# Results for crystals that contain strontium: minimum optical phonon frequency, elastic constant C11 and elastic constant C13

For 8 crystals that contain strontium, the minimum optical phonon frequency, elastic constant C11 and elastic constant C13 were calculated in MACE at the MACE-MPA-0 level and are listed in the table.

```
crystal             min. optical phonon at Γ (cm⁻¹)  C11 (GPa)  C13 (GPa)
SrSi2 (I4/mmm)                                173.5      51.66          4
SrLiSn (P6_3/mmc)                              34.1      59.70          6
SrGeN2 (P4/nmm)                                97.1     135.78         50
SrAl2SnO6 (P4/mmm)                           -173.3     218.38        112
Sr2AlBiO6 (P4/mmm)                            -78.6     249.82         69
Sr2ZrOsO6 (P4/mmm)                            -55.0     253.11         98
SrZrAl2O6 (P4/mmm)                           -210.9     319.28         97
BaSrTa2O6 (P4/mmm)                             60.6     321.55         96
```

Across the table the minimum optical phonon frequency ranges from -210.9 cm⁻¹ for SrZrAl2O6 to 173.5 cm⁻¹ for SrSi2. There is a general tendency for the elastic constant C13 to be lower in crystals where the minimum optical phonon frequency is higher.

An exception appears with SrGeN2, whose minimum optical phonon frequency of 97.1 cm⁻¹ exceeds that of SrLiSn (34.1 cm⁻¹). Its elastic constant C13, 50 GPa, is nevertheless higher than that of SrLiSn, 6 GPa. Crystals that contain aluminium (3 of them) average -154.3 cm⁻¹ in minimum optical phonon frequency, compared with 62.1 cm⁻¹ for the remaining entries. The table lists imaginary phonon frequencies as negative numbers. Where one appears, the structure is not stable in this form.